The table below lists the density of states near the Fermi level and work function of 13 films that contain silver, calculated with PBEsol in GPAW 26.7.0.

```
crystal         crystal structure                     film  DOS within 0.2 eV of the Fermi level (states/eV per atom)  work function (eV)
Ta5Nb9Ag6(110)                  –  12 Å, Ag at the surface                                                       0.99               4.367
AgSe(110)             zinc blende                   10.3 Å                                                       0.87               5.801
LaMgAg2(110)              Heusler                    5.0 Å                                                       0.84               2.827
Ag3O4(010)                      –    9 Å, O at the surface                                                       0.60               6.121
Zn2AgAu(110)              Heusler                    4.4 Å                                                       0.54               4.531
CuAg2Sn(010)               P2_1/m                    4.5 Å                                                       0.52               4.492
Al2In3Ag2(001)                  –   7 Å, Al at the surface                                                       0.43               4.271
Ag3NO3(010)                     –    9 Å, N at the surface                                                       0.40               5.512
Al4Ag3(100)                  C2/m                   17.2 Å                                                       0.40               4.188
Ag3CO3(010)                     –    9 Å, C at the surface                                                       0.40               4.439
Al3Ag2(110)                     –   7 Å, Ag at the surface                                                       0.34               4.507
Li3Ag2(11-20)                   –   8 Å, Ag at the surface                                                       0.34               4.106
AlAgAu(11-20)                 R3m                    7.4 Å                                                       0.31               4.530
```

Across these crystals, knowing the density of states near the Fermi level says little about the work function. At 0.99 states/eV per atom, the density of states near the Fermi level of Ta5Nb9Ag6(110) is the highest listed, whereas that of AlAgAu(11-20), at 0.31 states/eV per atom, is the lowest.